Crystals with the half-Heusler structure: density, band gap and lattice parameter a

Below are 12 crystals with the half-Heusler structure. For each, the table gives density, band gap and lattice parameter a as calculated with AM05 in SIESTA.

| crystal | density (g/cm³) | band gap (eV) | a (Å) |
|---|---|---|---|
| TaNiSi | 10.10 | 0.00 | 5.604 |
| TiPtGe | 10.06 | 0.87 | 5.928 |
| TiNiSb | 7.47 | 0.00 | 5.878 |
| TiNiGe | 6.83 | 0.69 | 5.584 |
| NbNiSi | 6.75 | 0.00 | 5.613 |
| ZrNF | 5.97 | 3.14 | 5.170 |
| LiZnSb | 5.04 | 0.78 | 6.349 |
| LiZnN | 4.97 | 0.69 | 4.868 |
| LiZnAs | 4.69 | 0.68 | 5.930 |
| LiInSi | 4.12 | 0.19 | 6.228 |
| LiZnP | 3.70 | 1.26 | 5.702 |
| LiGaSi | 3.44 | 0.20 | 5.870 |

No clear trend connects band gap with density for these crystals. The series LiZnN 0.69 eV, LiZnP 1.26 eV, LiZnAs 0.68 eV, LiZnSb 0.78 eV replaces one element by the next one down its group. The band gap goes up at some steps and down at others. The mean band gap is 0.10 eV over the 4 crystals that contain silicon. Over the others it is 1.01 eV. Measured band gaps are usually larger than those from AM05.